Computed density and formation energy, crystals of three elements

For 16 crystals of three elements, density and formation energy were calculated with rVV10, using the unnamed code. The results are collected below. Mean atomic masses are taken from the formulas, not from the calculations.

| crystal | structure | mean atomic mass (u) | density (g/cm³) | formation energy (eV/atom) |
|---|---|---|---|---|
| TiTa3O8 | P2/m | 59.9 | 8.4 | -2.91 |
| BiBrO | P4/nmm | 101.6 | 7.8 | -1.38 |
| ReMo3Se8 | Pmm2 | 92.2 | 7.2 | -0.46 |
| Sn5Pb3O8 | P4mm | 83.9 | 7.1 | -1.36 |
| TaPt2S6 | C2/m | 84.8 | 6.8 | -0.61 |
| ZnPbTe2 | P6_3mc | 131.9 | 6.4 | -0.31 |
| CdSn5Se6 | Pmm2 | 98.3 | 5.8 | -0.47 |
| Cu3Sn5O8 | P4mm | 57.0 | 5.7 | -1.10 |
| Cd3Sn5O8 | P4mm | 66.2 | 5.4 | -1.20 |
| Ag2ReCl6 | R-3 | 68.3 | 4.9 | -0.73 |
| ZnSnS2 | Pm | 62.1 | 4.0 | -0.61 |
| Ga2NCl | P3m1 | 47.2 | 3.9 | -0.42 |
| ScBN2 | C2/m | 20.9 | 3.7 | -1.17 |
| InB3N4 | Amm2 | 25.4 | 3.6 | -0.11 |
| B2AsN | Imm2 | 27.6 | 3.3 | 0.34 |
| C4S3N5 | P-1 | 17.9 | 2.2 | 0.27 |

TiTa3O8 has the highest density in the table (8.4 g/cm³), and C4S3N5 has the lowest density (2.2 g/cm³). Most crystals with a higher mean atomic mass also have a higher density, with some exceptions. CdSn5Se6 and TiTa3O8 go against this. CdSn5Se6 has the higher mean atomic mass (98.3 u against 59.9 u), yet its density, 5.8 g/cm³, is lower than that of TiTa3O8, 8.4 g/cm³. Volume per atom explains why CdSn5Se6 is less dense than TiTa3O8 despite its heavier atoms: 27.9 Å³ for CdSn5Se6 against 11.9 Å³ for TiTa3O8. Density equals mean atomic mass over volume per atom, so the volume difference decides the comparison. Splitting the table by whether the crystals contain nitrogen gives a mean density of 3.3 g/cm³ for those 5 and 6.3 g/cm³ for the others.